Computed mean nearest-neighbour distance, maximum zone-centre phonon frequency without LO shift and minimum optical phonon frequency across a set of crystals that contain silver

For each of 11 crystals that contain silver, the following table gives the mean nearest-neighbour distance, maximum zone-centre phonon frequency without LO shift and minimum optical phonon frequency as calculated with PET-OMat-S in UPET.

| crystal | mean nearest-neighbour distance (Å) | max. phonon at Γ, no LO shift (cm⁻¹) | min. optical phonon at Γ (cm⁻¹) |
|---|---|---|---|
| MgZnAg2H6 (Fm-3m) | 1.98 | 1582 | −855 |
| Ag2SiPbO4 (P-6m2) | 2.05 | 1057 | −304 |
| Ag2GePbO4 (P-6m2) | 2.11 | 709 | −154 |
| LiScAg2Cl6 (Fm-3m) | 2.66 | 320 | −116 |
| AgAuBr2 (R-3m) | 2.91 | 122 | −60 |
| LiAgGe2B2 (P-3m1) | 2.32 | 657 | −51 |
| NbAgP2 (R-3m) | 2.63 | 328 | −46 |
| In12CuAg2Au (Pmm2) | 2.82 | 154 | −28 |
| RbAgCl2 (P-3m1) | 2.97 | 165 | 38 |
| InCu2Ag (P-6m2) | 2.56 | 246 | 86 |
| Mg2AgPd (P4/mmm) | 2.80 | 268 | 93 |

The lowest minimum optical phonon frequency is found for MgZnAg2H6 (−855 cm⁻¹), the highest minimum optical phonon frequency for Mg2AgPd (93 cm⁻¹). Crystals with a higher maximum zone-centre phonon frequency without LO shift tend to have a lower minimum optical phonon frequency. This does not hold for Mg2AgPd compared with AgAuBr2. With a higher maximum zone-centre phonon frequency without LO shift, 268 cm⁻¹ versus 122 cm⁻¹, Mg2AgPd nonetheless has a higher minimum optical phonon frequency, 93 cm⁻¹ versus −60 cm⁻¹. In the table of phonon frequencies, imaginary modes are listed as negative values. Their presence shows that the structure, as given, is not stable.